Here 16 crystals that contain bismuth are set out with their minimum optical phonon frequency and density. None of these figures is measured: each was computed with PBEsol in the unnamed plane-wave code.

```
crystal	structure	min. optical phonon at Γ (cm⁻¹)	density (g/cm³)
YBiO4	C2/c	99.3	7.675
K2TaBiO6	Fm-3m	68.2	6.934
LaBi2ClO4	P4/mmm	51.1	7.819
NbBiO4	P-1	48.2	7.511
SnBi	I-4m2	41.5	9.078
ThBi2	P4/nmm	40.3	11.618
Tl3BiSe3	R3m	29.7	8.525
In2BiAs	I-42d	28.8	6.527
Li3BiTe3	R3c	26.3	5.323
In5Bi2P3	I-4m2	21.1	6.025
In3BBiAs3	Amm2	16.8	7.012
Ba2ScBiO6	R-3	15.4	7.144
Lu4BiSbS4	P4/mmm	-29.2	7.792
Pb4Bi2O	I4/mmm	-104.4	10.495
BiSbO4	P-4m2	-164.3	8.569
La2AlBiO6	P4/mmm	-264.7	7.280
```

Setting the minimum optical phonon frequency against the density, we find no consistent pattern in these crystals.

Look first at the sign of each phonon frequency in the table. A minus sign marks an imaginary frequency, and one such frequency is enough to show that the structure is not stable in this form. We cannot tell from such calculations whether every crystal here can be made, and some are known only on paper.